For 12 crystals that contain sulfur, formation energy, density and mean nearest-neighbour distance were calculated with PET-OMat-S, using UPET 0.3.1. The table gives the results.

| crystal | formation energy (eV/atom) | density (g/cm³) | mean nearest-neighbour distance (Å) |
|---|---|---|---|
| ScTlS2 (P6_3/mmc) | −1.38 | 5.53 | 2.76 |
| BaSrCaReS6 (I-4) | −1.21 | 4.35 | 2.56 |
| MgZn2S3 (Cm) | −1.01 | 3.29 | 2.37 |
| Sr2InPS6 (Pmm2) | −0.93 | 3.45 | 2.42 |
| NaCrSeS (R3m) | −0.88 | 3.95 | 2.58 |
| Mg2Cd6Se5S3 (Cm) | −0.79 | 4.55 | 2.58 |
| Mg2Cd2Te3S (Pmm2) | −0.74 | 4.41 | 2.67 |
| MgAu2SiS4 (Pmn2_1) | −0.55 | 5.09 | 2.24 |
| Ag2HgSnSe2S2 (Cm) | −0.24 | 5.79 | 2.54 |
| Ge2SeS (Pmm2) | −0.21 | 4.74 | 2.57 |
| Cu6BiPS8 (F-43m) | −0.19 | 4.76 | 2.26 |
| Ge4TeSe2S (P4/mmm) | −0.14 | 5.41 | 2.77 |

Here the density varies without a clear connection to the mean nearest-neighbour distance. With mean nearest-neighbour distance values of 2.56 Å and 2.54 Å, BaSrCaReS6 and Ag2HgSnSe2S2 are almost alike. In density they are not: 4.35 g/cm³ against 5.79 g/cm³.